Computed values: bulk modulus, mean nearest-neighbour distance and shear modulus of crystals that contain gallium

The table lists 9 crystals that contain gallium with their bulk modulus, mean nearest-neighbour distance and shear modulus. All values were calculated with GFN1-xTB in tblite. Calculations like these do not tell us whether every crystal here can be made. Some exist only on paper.

```
crystal       structure  bulk modulus (GPa)  mean nearest-neighbour distance (Å)  shear modulus (GPa)
GaInAs2           P-4m2                  59                                2.520                   19
Ga4SbAs3           Amm2                  56                                2.516                   26
Al5GaAs6           P31m                  65                                2.421                   29
AlGa4As5            R3m                  57                                2.473                   29
Al2Ga4As5P           P1                  60                                2.421                   31
GaInP2              R3m                  71                                2.452                   33
ScAlGa2In4N8         C2                  85                                1.996                   34
Al3Ga3As2P4        Pmm2                  63                                2.406                   34
Al3Ga3As2P4          Cm                  63                                2.406                   35
```

The highest bulk modulus belongs to ScAlGa2In4N8, with 85 GPa. The lowest bulk modulus belongs to Ga4SbAs3, with 56 GPa. Compare the bulk modulus with the mean nearest-neighbour distance. In most cases the crystal whose bulk modulus is higher has the smaller mean nearest-neighbour distance.

Compare GaInP2 and Al3Ga3As2P4 (Pmm2). GaInP2 has the higher bulk modulus, 71 GPa against 63 GPa. But its mean nearest-neighbour distance, 2.452 Å, is larger than the 2.406 Å of Al3Ga3As2P4 (Pmm2). Split the table in two. The 3 crystals that contain indium have a mean bulk modulus of 72 GPa. The others have a mean of 61 GPa.